# Crystals that contain zinc: Young's modulus, transverse speed of sound, longitudinal speed of sound and bulk modulus

This table holds 10 crystals that contain zinc. For each one it gives the Young's modulus, transverse speed of sound, longitudinal speed of sound and bulk modulus, as calculated with MACE-MPA-0 in MACE.

| crystal | structure | Young's modulus (GPa) | transverse speed of sound (km/s) | longitudinal speed of sound (km/s) | bulk modulus (GPa) |
|---|---|---|---|---|---|
| MnZn2CdO4 | Pm | 80.7 | 2.32 | 5.317 | 113.9 |
| ZnCdSe2 | I-42d | 48.0 | 1.86 | 3.694 | 47.0 |
| ZnGeSn2O6 | R3 | 125.4 | 2.73 | 5.634 | 135.7 |
| Zn3TeSeS | Imm2 | 58.9 | 2.13 | 4.085 | 52.2 |
| MnZn2Al2Ni3 | P4/mmm | 118.1 | 2.51 | 5.162 | 127.5 |
| Mg3Zn2Se5 | Immm | 91.1 | 2.70 | 4.801 | 65.4 |
| ZnSe3C | R-3c | 30.6 | 1.52 | 3.339 | 39.0 |
| Zn4TeSeS2 | P-42m | 66.2 | 2.32 | 4.370 | 56.1 |
| HfTa2ZnO8 | P2 | 164.5 | 2.70 | 5.350 | 160.5 |
| Zn3Ag3Sn2 | Pm | 29.9 | 1.15 | 2.871 | 51.9 |

The bulk modulus ranges from 39.0 GPa for ZnSe3C to 160.5 GPa for HfTa2ZnO8. The Young's modulus and the bulk modulus tend to rise together. A higher Young's modulus usually comes with a higher bulk modulus. Compare ZnCdSe2 and Zn3Ag3Sn2: Young's modulus 48.0 GPa and 29.9 GPa, bulk modulus 47.0 GPa and 51.9 GPa. Here the crystal with the higher Young's modulus has the lower bulk modulus, against the trend. Group the crystals that contain oxygen. There are 3 of them, with a mean bulk modulus of 136.7 GPa. The others average 62.7 GPa.